The table gives calculated lattice parameter a and density for 9 crystals with the rutile structure that contain oxygen. The calculations were done in UPET 0.3.1 at the PET-OMat-S level. The mean atomic mass column is simply worked out from each formula.

```
crystal  a (Å)  density (g/cm³)  mean atomic mass (u)
CO2       5.48            2.254                    15
CeO2      5.16            5.933                    57
PbO2      5.10            8.916                    80
ReO2      4.95           10.947                    73
SnO2      4.84            6.606                    50
TiO2      4.65            4.131                    27
OsO2      4.52           11.230                    74
GeO2      4.49            5.934                    35
SiO2      4.24            4.131                    20
```

Knowing the mean atomic mass of a crystal in this table does not tell us much about its lattice parameter a. The lattice parameter a ranges from 4.24 Å for SiO2 up to 5.48 Å for CO2. Along CO2 5.48 Å, SiO2 4.24 Å, GeO2 4.49 Å, SnO2 4.84 Å, PbO2 5.10 Å, where one element moves down its group of the periodic table, the lattice parameter a changes direction rather than rising or falling throughout.